Table of Fermi velocity and formation energy for crystals that contain carbon

The table below lists 15 crystals that contain carbon. For each crystal it gives the Fermi velocity and formation energy. All values were calculated with LDA in ABINIT.

| crystal | mean Fermi velocity (×10⁵ m/s) | formation energy (eV/atom) |
|---|---|---|
| VC (WC type) | 2.663 | -0.178 |
| VC (NiAs type) | 2.784 | -0.287 |
| VC (P6_3/mmc) | 3.672 | -0.391 |
| ZrVC2 (P4/mmm) | 4.086 | -0.514 |
| CO2 (fluorite) | 4.236 | 1.954 |
| TiVC2 (P4/mmm) | 4.490 | -0.747 |
| VC (rock salt) | 4.907 | -0.557 |
| TaNbC2 (P-6m2) | 6.105 | -0.453 |
| Zr2PC (R-3m) | 6.229 | -1.182 |
| TiNbC2 (P4/mmm) | 6.472 | -0.826 |
| TiTaC2 (P4/mmm) | 7.048 | -0.901 |
| Zr2CO (R-3m) | 7.117 | -2.051 |
| HfNbC2 (P4/mmm) | 7.128 | -0.868 |
| HfTaC2 (P4/mmm) | 8.023 | -0.922 |
| Zr2CN (R-3m) | 8.263 | -1.613 |

A pattern appears when we sort by formation energy. As the formation energy becomes higher, the Fermi velocity mostly becomes lower. Some crystals may break the pattern. Take HfNbC2 and Zr2PC as a counterexample. Their formation energy values are -0.868 eV/atom and -1.182 eV/atom. Their Fermi velocity values are 7.128 ×10⁵ m/s and 6.229 ×10⁵ m/s. So HfNbC2 has the higher formation energy, but its Fermi velocity is higher. Likewise, CO2 and VC (NiAs type) do not fit the tendency. The formation energy of CO2, 1.954 eV/atom, is higher than the -0.287 eV/atom of VC (NiAs type). Even so, CO2 has the higher Fermi velocity. Its value is 4.236 ×10⁵ m/s, while VC (NiAs type) has 2.784 ×10⁵ m/s. Here one element moves down its group: TiVC2 4.490 ×10⁵ m/s, TiNbC2 6.472 ×10⁵ m/s, TiTaC2 7.048 ×10⁵ m/s. The Fermi velocity becomes larger with every step. Let us compare averages. The 6 crystals that contain vanadium have a mean Fermi velocity of 3.767 ×10⁵ m/s. The rest have a mean Fermi velocity of 6.736 ×10⁵ m/s. The Fermi velocity is highest for Zr2CN. Its value is 8.263 ×10⁵ m/s. The Fermi velocity is lowest for VC (WC type). Its value is 2.663 ×10⁵ m/s.